**Lattice parameter c and elastic constant C13: crystals of space group P4/mmm that contain nitrogen**

Here are 6 crystals of space group P4/mmm that contain nitrogen. The lattice parameter c and elastic constant C13 in each row come from rev-vdW-DF2 calculations run in CP2K.

```
crystal	c (Å)	C13 (GPa)
TiMoN2	4.2993	153.21
TiNbCN	4.3724	134.53
TiNbN2	4.3427	129.30
HfNbCN	4.4773	120.85
HfTiN2	4.3861	112.02
ZrNbCN	4.5166	100.41
```

The elastic constant C13 ranges from 100.41 GPa for ZrNbCN up to 153.21 GPa for TiMoN2. Crystals with a larger lattice parameter c mostly have a lower elastic constant C13. TiNbCN and TiNbN2 go against this. TiNbCN has the larger lattice parameter c, 4.3724 Å to 4.3427 Å, while its elastic constant C13 of 134.53 GPa is higher than the 129.30 GPa of TiNbN2. In TiNbCN 134.53 GPa, ZrNbCN 100.41 GPa, HfNbCN 120.85 GPa, one element moves down its group, and the elastic constant C13 shows no steady trend.